The table gives calculated values of the volume per atom and density for 14 crystals of four elements. The calculations were done in MACE 0.3.16 with MACE-MPA-0. Unlike the other columns, the mean atomic mass was not calculated in the runs but simply worked out from the formula.

```
crystal      structure  mean atomic mass (u)  volume per atom (Å³)  density (g/cm³)
GaInCdTe4         P222                   115                35.661             5.37
NiPt5Si5Ge          Pm                   104                14.326            12.05
HfTiTa2Si4         R3m                    88                16.985             8.56
NiCuAgSn         F-43m                    87                15.396             9.41
Ti3WSi2Ge2        Pmmm                    66                15.354             7.15
HfTiNO             R3m                    64                11.011             9.67
Ba2LaNbO6        Fm-3m                    60                16.895             5.92
ScInSeO2          P2/m                    54                17.546             5.12
LiMg2Sc3In2      P-4m2                    53                22.058             3.95
BaCaSb4O12       P-31m                    48                15.126             5.22
Zn2GeSnO6         Ima2                    42                16.499             4.21
CaBeSeS           P3m1                    40                23.962             2.77
Al3GaAsP3          R3m                    40                21.356             3.10
Na2AlGaO4        P-3m1                    26                12.133             3.54
```

Among these crystals, the density is highest for NiPt5Si5Ge (12.05 g/cm³) and lowest for CaBeSeS (2.77 g/cm³). Crystals with a higher mean atomic mass mostly have a higher density as well, although this is a tendency and not a strict rule. GaInCdTe4 departs from this tendency: its mean atomic mass is higher than that of HfTiNO (115 u against 64 u), yet its density is lower (5.37 g/cm³ against 9.67 g/cm³). For GaInCdTe4 the volume per atom is 35.661 Å³, compared with 11.011 Å³ for HfTiNO. Because density equals the mean atomic mass divided by the volume per atom, this larger volume is why GaInCdTe4 is the less dense crystal despite its heavier atoms.